Calculated density of states near the Fermi level and Fermi velocity are given for 12 crystals that contain aluminium. The calculations used rSCAN and were run in VASP 6.6.1. Structures were taken from a prior relaxation with PBEsol. The mean atomic mass requires no calculation beyond the formula of each crystal.

```
crystal     structure  DOS within 0.2 eV of the Fermi level (states/eV per atom)  mean Fermi velocity (×10⁵ m/s)  mean atomic mass (u)
AlCo        CsCl type                                                       0.36                             3.3                    43
TiAl3          P4/mmm                                                       0.69                             4.1                    32
Al2Mo       CdI2 type                                                       0.54                             4.4                    50
AlCoPt2           R3m                                                       0.53                             4.9                   119
Al2NiRu        P4/mmm                                                       0.33                             5.6                    53
Al2CoIr        P4/mmm                                                       0.20                             6.6                    76
Al3Ni            R-3m                                                       0.28                             7.3                    35
AlSb        NiAs type                                                       0.32                             8.4                    74
Al2Pt    antifluorite                                                       0.37                            10.4                    83
AlAg             R-3m                                                       0.30                            10.6                    67
Al3Cu          P4/mmm                                                       0.28                            10.8                    36
AlCuAg2        P4/mmm                                                       0.27                            11.6                    77
```

In this table the Fermi velocity is highest for AlCuAg2 and lowest for AlCo, with values of 11.6 ×10⁵ m/s and 3.3 ×10⁵ m/s. Crystals with a higher Fermi velocity tend to have a lower density of states near the Fermi level, though not in every case. AlAg and Al2CoIr do not follow this tendency. AlAg has the higher Fermi velocity (10.6 ×10⁵ m/s against 6.6 ×10⁵ m/s), but its density of states near the Fermi level (0.30 states/eV per atom) is higher than that of Al2CoIr (0.20 states/eV per atom). Averaged over the 3 crystals that contain cobalt, the Fermi velocity is 4.9 ×10⁵ m/s, against 8.1 ×10⁵ m/s for the remaining crystals.